Calculated mean nearest-neighbour distance and band gap of crystals of four elements

The table lists the mean nearest-neighbour distance and band gap of 10 crystals of four elements, which we calculate with r2SCAN in VASP 6.6.1. The formula fixes the mean atomic mass, so this column is not a calculated result.

```
crystal             mean nearest-neighbour distance (Å)  band gap (eV)  mean atomic mass (u)
Ge4Sn4Te7Se (Cm)                                 2.8348           0.44                   109
Cs2CuPbBr6 (Fm-3m)                               2.8943           0.00                   102
Zr2Hf2C3N (R-3m)                                 2.2890           0.00                    74
ZnBeCdSe3 (P3m1)                                 2.3746           1.64                    71
TiSnPb2O6 (R3m)                                  2.0793           2.98                    68
AlIn2AsN2 (Cm)                                   2.0963           0.00                    60
La2LuAlO6 (P-6m2)                                2.0952           3.84                    58
AlGa2In3N6 (Amm2)                                2.1060           0.91                    50
V2GaBiO8 (P-1)                                   1.8143           2.16                    42
Na4P3C4N (Fmm2)                                  1.8267           2.78                    21
```

- Sorting by mean nearest-neighbour distance, we find that the band gap mostly falls as the mean nearest-neighbour distance rises.
- ZnBeCdSe3 departs from this tendency. Its mean nearest-neighbour distance is larger than that of AlIn2AsN2 (2.3746 Å against 2.0963 Å), but its band gap is larger (1.64 eV against 0.00 eV).
- A further exception appears for La2LuAlO6 and V2GaBiO8. Although La2LuAlO6 has the larger mean nearest-neighbour distance, with 2.0952 Å against 1.8143 Å for V2GaBiO8, the calculation gives La2LuAlO6 a band gap of 3.84 eV, which is larger than the 2.16 eV of V2GaBiO8.